For 8 crystals that contain silicon, the mean nearest-neighbour distance, density and formation energy are given in the following table. The values were obtained from calculations with PBEsol in VASP. It should be kept in mind that the mean atomic mass follows from the formula and is not a result of the calculations.

| crystal | structure | mean nearest-neighbour distance (Å) | density (g/cm³) | mean atomic mass (u) | formation energy (eV/atom) |
|---|---|---|---|---|---|
| TiSiO4 | I-4 | 1.66 | 1.9 | 23 | -2.96 |
| BeFeCoSi | F-43m | 2.30 | 6.7 | 38 | -0.60 |
| Co3PtSi8 | C2/m | 2.30 | 6.2 | 50 | -0.57 |
| VPt2Si | P2_1/m | 2.45 | 13.5 | 117 | -0.49 |
| TiSi | CsCl type | 2.67 | 4.3 | 38 | -0.35 |
| Si21GeSn2 | Cm | 2.37 | 2.9 | 37 | 0.06 |
| SiGe | Iba2 | 2.38 | 4.3 | 50 | 0.13 |
| ZnSiSb2 | P4/mmm | 2.99 | 6.7 | 84 | 0.34 |

The largest mean nearest-neighbour distance in the table is found for ZnSiSb2 (2.99 Å), and the smallest mean nearest-neighbour distance for TiSiO4 (1.66 Å). It can be seen that mean nearest-neighbour distance and formation energy mostly rise together: the crystals with a larger mean nearest-neighbour distance usually have a higher formation energy. The trend does not hold everywhere. Compared with Si21GeSn2, VPt2Si has a larger mean nearest-neighbour distance (2.45 Å against 2.37 Å), but its formation energy is lower (-0.49 eV/atom against 0.06 eV/atom). Another exception is seen when TiSi is compared with SiGe. Although the mean nearest-neighbour distance of TiSi is larger (2.67 Å versus 2.38 Å), the formation energy of TiSi is lower, with -0.35 eV/atom against 0.13 eV/atom.